Computed band gaps for crystals that contain indium

Listed below are the band gaps of 11 crystals that contain indium, as calculated with HSE06 using VASP. The geometries were not relaxed in these calculations but had been optimized earlier with PBEsol. Unlike the other columns, the mean atomic mass is not obtained from the calculations but from the formula of each crystal.

```
crystal	band gap (eV)	mean atomic mass (u)
MnIn2AgSe3S (Cm)	0.00	82.68
NaInS2 (R-3m)	2.84	50.48
Cs2LiInCl6 (R-3m)	4.91	60.03
CaInAs (P6_3/mmc)	0.00	76.61
AlIn2Sb2As (I-4m2)	0.80	95.84
AlInO3 (R32)	4.21	37.96
InAu4Sb (F-43m)	0.00	170.74
AlGaInN3 (P2_1)	2.92	42.26
Cs2InAgF6 (Fm-3m)	3.95	60.25
NaInTe2 (I4/mcm)	1.33	98.25
GaIn2N3 (Cmcm)	1.23	56.90
```

In general, a larger band gap is accompanied by a lower mean atomic mass. An exception to this trend is Cs2LiInCl6: its band gap is larger than that of AlGaInN3 (4.91 eV vs 2.92 eV), yet its mean atomic mass is higher (60.03 u vs 42.26 u).